We computed the maximum zone-centre phonon frequency without LO shift and density of 9 crystals that contain selenium at the PET-OMat-S level in UPET, and the table gathers the values.

```
crystal	structure	max. phonon at Γ, no LO shift (cm⁻¹)	density (g/cm³)
MgMnSeS	Pmm2	310.5	3.3
CuRuTeSe	R3m	172.6	8.1
Cd2Pb3SeS4	R3m	237.8	7.0
Zn2TeSe	P3m1	196.4	5.3
Al6Se7	P2_1/m	414.2	4.2
Fe3Ni3Se4	Cm	254.3	6.6
InCuSeS	Cc	285.3	5.1
Be2CdHgSe4	P3m1	532.4	5.7
Cu2TeSe	P-6m2	162.5	7.3
```

The maximum zone-centre phonon frequency without LO shift is highest for Be2CdHgSe4 (532.4 cm⁻¹) and lowest for Cu2TeSe (162.5 cm⁻¹). Broadly, where the density is higher, the maximum zone-centre phonon frequency without LO shift is lower. One exception is given by Fe3Ni3Se4 and Zn2TeSe: the density is higher for Fe3Ni3Se4 (6.6 g/cm³) than for Zn2TeSe (5.3 g/cm³), while the maximum zone-centre phonon frequency without LO shift is higher for Fe3Ni3Se4 (254.3 cm⁻¹) than for Zn2TeSe (196.4 cm⁻¹). Splitting the table, we find a mean maximum zone-centre phonon frequency without LO shift of 177.2 cm⁻¹ for the 3 crystals that contain tellurium and of 339.1 cm⁻¹ for all others. Calculations of this kind do not tell us whether all of these crystals can be made, and some of them exist only on paper.